**Point defects in crystals that contain oxygen compared by gap between filled and empty levels and defect formation energy**

The table lists 6 point defects in crystals that contain oxygen with their gap between filled and empty levels and defect formation energy. We calculate all values with LDA in ABINIT.

| crystal | crystal structure | defect | gap between filled and empty levels (eV) | defect formation energy (eV) |
|---|---|---|---|---|
| YScTa2O8 | P2 | Ta vacancy (site 2 of 2), cell of 23 atoms | 0.0 | 18.8 |
| K3TaSb2O9 | P-3m1 | Sb vacancy, cell of 29 atoms | 0.0 | 13.7 |
| YNbO4 | P2_1 | O vacancy (next to 2 Nb, 4 O and 2 Y), cell of 23 atoms | 0.1 | 5.8 |
| SiGeO4 | P2_1 | O vacancy (site 4 of 4), cell of 23 atoms | 4.3 | 4.3 |
| Al2GaInO6 | Cm | O vacancy (next to 3 Al and 1 Ga), cell of 29 atoms | 2.0 | 5.7 |
| Mg2SiGeO6 | R3 | Ge-on-Mg antisite (site 2 of 2), cell of 40 atoms | 2.7 | 5.6 |

As a rule, a larger gap between filled and empty levels comes with a lower defect formation energy. The rule is a tendency, not a law. The defects have no charge, and their energies assume exchange of atoms with the pure elements.